Results for films with (001) faces: electron affinity, ionisation energy and band gap

Calculations with PBEsol in GPAW gave the electron affinity, ionisation energy and band gap of the 12 films with (001) faces shown below. The crystal structures were relaxed beforehand with r2SCAN.

```
crystal      crystal structure    film  electron affinity (eV)  ionisation energy (eV)  band gap (eV)
NaBiF6(001)              Fm-3m   8.6 Å                   6.763                     9.7            3.0
AgReO4(001)             I4_1/a  11.3 Å                   5.232                     7.1            1.8
MgSiO3(001)               C2/c   9.8 Å                   3.138                     6.2            3.0
AlN(001)             rock salt   6.1 Å                   1.461                     5.0            3.5
HfO2(001)                 Pbca   5.0 Å                   4.259                     7.4            3.2
InCl(001)                 Cmcm   6.8 Å                   3.241                     5.2            2.0
SiGeO4(001)               P2/c   9.3 Å                   3.866                     7.2            3.3
SiO2(001)             P4_12_12   7.1 Å                   3.814                     7.8            4.0
BaGeO3(001)         P2_12_12_1   6.4 Å                   1.625                     5.2            3.5
CaSO4(001)                Cmcm  10.5 Å                   1.491                     7.0            5.5
AgCl(001)            rock salt  22.2 Å                   4.694                     5.5            0.8
GeO2(001)             P4_12_12   7.2 Å                   5.371                     7.7            2.3
```

- No crystal in the table exceeds the ionisation energy of NaBiF6(001), which is 9.7 eV. None falls below that of AlN(001), which is 5.0 eV.
- A larger electron affinity generally goes with a higher ionisation energy.
- Compare AgReO4(001) and SiO2(001). The electron affinity is larger for AgReO4(001) (5.232 eV) than for SiO2(001) (3.814 eV), while the ionisation energy is lower for AgReO4(001) (7.1 eV) than for SiO2(001) (7.8 eV).